For 7 crystals of two elements, density and maximum zone-centre phonon frequency without LO shift were calculated with SG4 using VASP 6.6.1. The results are given below.

```
crystal    structure  density (g/cm³)  max. phonon at Γ, no LO shift (cm⁻¹)
GeO2          P3_121            4.201                                   908
ZnS         wurtzite            4.209                                   336
AlGa            Cmcm            4.493                                   282
GaAs     zinc blende            5.325                                   265
AgPt3     Cu3Au type           18.902                                   208
HgTe     zinc blende            7.884                                   110
PbTe       rock salt            8.398                                    53
```

A higher maximum zone-centre phonon frequency without LO shift is mostly accompanied by a lower density. The tendency does not hold for AgPt3 compared with HgTe. Although the maximum zone-centre phonon frequency without LO shift of AgPt3 is higher (208 cm⁻¹ against 110 cm⁻¹), its density, 18.902 g/cm³, is higher than the 7.884 g/cm³ of HgTe. The largest value of maximum zone-centre phonon frequency without LO shift is found for GeO2, the smallest for PbTe. The two values are 908 cm⁻¹ and 53 cm⁻¹.